The volume per atom and density of crystals of space group Cmcm

The table lists the volume per atom and density of 10 crystals of space group Cmcm, calculated with PBE in the unnamed code. The mean atomic mass requires no calculation, as the formula determines it.

```
crystal  mean atomic mass (u)  volume per atom (Å³)  density (g/cm³)
MgF                      21.7                 15.68              2.3
BaZr2O5                  50.0                 16.77              4.9
ScTa                    113.0                 21.44              8.7
SeO                      47.5                 22.83              3.5
VSi2                     35.7                 13.17              4.5
Cr                       52.0                 11.83              7.3
Ti2BN                    30.1                 10.19              4.9
TaBi2O5                  84.9                 16.74              8.4
Na                       23.0                 37.01              1.0
Zn                       65.4                 15.21              7.1
```

Crystals with a higher mean atomic mass tend to have a higher density as well. The trend does not hold for SeO and Ti2BN. Although the mean atomic mass of SeO is higher (47.5 u versus 30.1 u), its density, 3.5 g/cm³, is lower than that of Ti2BN, 4.9 g/cm³. Comparing SeO with Ti2BN, the former has the heavier atoms yet the lower density. The difference in volume per atom, 22.83 Å³ versus 10.19 Å³, explains this. Among these crystals, the density of ScTa is highest, at 8.7 g/cm³. That of Na is lowest, at 1.0 g/cm³.